Crystals of space group P-62m that contain cobalt: lattice parameter c and density

In this exercise we examine 10 crystals of space group P-62m that contain cobalt. The table reports their lattice parameter c and density, each calculated with PBEsol as implemented in the unnamed code.

| crystal | c (Å) | density (g/cm³) |
|---|---|---|
| ThCoPb | 4.02 | 12.963 |
| CoRu2 | 4.13 | 11.752 |
| ThCoSn | 4.03 | 11.134 |
| Fe5Co | 3.85 | 9.533 |
| FeCo5 | 4.01 | 9.234 |
| CoSb6Te2 | 3.87 | 7.526 |
| TiCoGe | 3.72 | 7.491 |
| CoSb6Se2 | 3.80 | 7.412 |
| CoSb6S2 | 3.77 | 7.027 |
| TiCoSi | 3.68 | 5.942 |

The density ranges from 5.942 g/cm³ for TiCoSi to 12.963 g/cm³ for ThCoPb. In most cases, the crystals whose lattice parameter c is larger are also those whose density is higher. One exception is CoRu2. Its lattice parameter c of 4.13 Å exceeds the 4.02 Å of ThCoPb, while its density, at 11.752 g/cm³, is lower than that of ThCoPb, at 12.963 g/cm³. If we separate the 3 crystals that contain antimony from the rest, we find a mean density of 7.322 g/cm³ for them and of 9.721 g/cm³ for the others. A comparison of ThCoPb and FeCo5 is instructive. Their lattice parameters c nearly coincide, at 4.02 Å and 4.01 Å, while their densities are 12.963 g/cm³ and 9.234 g/cm³.